# Poisson's ratio and bulk modulus of crystals of four elements

The table below gathers 8 crystals of four elements and gives their Poisson's ratio and bulk modulus, all calculated with PET-MAD-S 1.6+D3(BJ) in UPET.

| crystal | Poisson's ratio | bulk modulus (GPa) |
|---|---|---|
| ScBiTeSe2 (R3m) | 0.224 | 38 |
| Ba6BiAsN2 (Fm-3m) | 0.238 | 44 |
| GeSnTeS3 (P1) | 0.254 | 22 |
| TiPtSe2S2 (Cm) | 0.257 | 41 |
| Ti2Pt2SiGe (P-4m2) | 0.322 | 172 |
| MgCd4Te3Se2 (R3m) | 0.357 | 42 |
| AlAgTeSe (I2_12_12_1) | 0.364 | 50 |
| K2Ca2BrCl5 (Cmmm) | 0.374 | 25 |

The Poisson's ratio spans a range from 0.224 for ScBiTeSe2 up to 0.374 for K2Ca2BrCl5. Knowing the bulk modulus of a crystal here says little about its Poisson's ratio, as the two do not follow each other in any clear way.